Calculated elastic constant C13 and volume per atom of crystals of space group R3c

What follows is a table of 13 crystals of space group R3c with their elastic constant C13 and volume per atom, each value calculated with MACE-MPA-0 in MACE 0.3.16.

```
crystal   C13 (GPa)  volume per atom (Å³)
LiTaO3           73                 10.87
ZnSiS3           15                 17.44
CrInO3          126                 11.52
ScInC3N6         65                 14.22
VAgS3            41                 18.72
LiTaSe3          26                 22.40
AlBiSe3          28                 25.66
AlInC3N6         56                 12.59
ZnSiTe3          34                 26.96
Ag3AsO3          51                 14.70
AlFeO3          104                  9.66
MgRuO3          134                 10.63
NaBiO3           59                 13.81
```

The volume per atom and the elastic constant C13 broadly run against each other here, so that a larger volume per atom usually comes with a lower elastic constant C13. Not every pair fits, though. ZnSiTe3 has a volume per atom of 26.96 Å³ and ZnSiS3 one of 17.44 Å³, so ZnSiTe3 is the one with the larger volume per atom, and still its elastic constant C13 of 34 GPa is higher than the 15 GPa of ZnSiS3. No crystal in the table has an elastic constant C13 above that of MgRuO3, which is 134 GPa, or below that of ZnSiS3, which is 15 GPa.